Crystals of space group C2/m: formation energy, mean nearest-neighbour distance and density

For this comparison I took 8 crystals of space group C2/m and calculated their formation energy, mean nearest-neighbour distance and density with WC, using SIESTA. The mean atomic mass in the table follows from the formula alone, not from any calculation.

\begin{tabular}{lrrrr}
\hline
crystal & formation energy (eV/atom) & mean nearest-neighbour distance (Å) & density (g/cm³) & mean atomic mass (u) \\
\hline
Mg3CdF8 & -3.265 & 2.02 & 3.8 & 28.11 \\
ScAlN2 & -1.847 & 2.10 & 4.2 & 24.99 \\
ZnSiO3 & -2.281 & 1.77 & 4.9 & 28.29 \\
Y2HfTiO7 & -3.637 & 1.95 & 5.1 & 46.92 \\
Ge5Sn2Te7 & -0.153 & 2.99 & 6.3 & 106.70 \\
HfPtSn2Se8 & -0.579 & 2.61 & 6.7 & 103.56 \\
Ti4Mo3N7 & -1.547 & 2.09 & 7.1 & 41.24 \\
BiSb6 & 0.034 & 3.09 & 7.4 & 134.22 \\
\hline
\end{tabular}

The formation energies range from -3.637 eV/atom for Y2HfTiO7 up to 0.034 eV/atom for BiSb6. Crystals with a higher formation energy mostly turn out to have a larger mean nearest-neighbour distance as well. The tendency does not hold for ZnSiO3 compared with Mg3CdF8. Although the formation energy of ZnSiO3 is higher (-2.281 eV/atom against -3.265 eV/atom), its mean nearest-neighbour distance, 1.77 Å, is smaller than the 2.02 Å of Mg3CdF8.